### Calculated surface energy and mean nearest-neighbour distance of films that contain tungsten

The table below lists the surface energy and mean nearest-neighbour distance of 6 films that contain tungsten, all of which were calculated with PET-MAD-S 1.6 in UPET.

| crystal | crystal structure | film | surface energy (J/m²) | mean nearest-neighbour distance (Å) |
|---|---|---|---|---|
| VWCN(11-20) | R3m | 7.6 Å | 2.499 | 1.986 |
| WMoC(100) | Pca2_1 | 12.1 Å | 3.307 | 2.077 |
| WSi2(0001) | P6_222 | 11.0 Å | 1.821 | 2.518 |
| Ti2WGe6(001) | C222 | 20.1 Å | 1.415 | 2.612 |
| NbW2(100) | I4/mmm | 6.4 Å | 3.519 | 2.627 |
| NbW(001) | P2_1/m | 21.2 Å | 2.863 | 2.720 |

The mean nearest-neighbour distance ranges from 1.986 Å for VWCN(11-20) up to 2.720 Å for NbW(001). As far as this table shows, the surface energy and the mean nearest-neighbour distance vary independently of each other.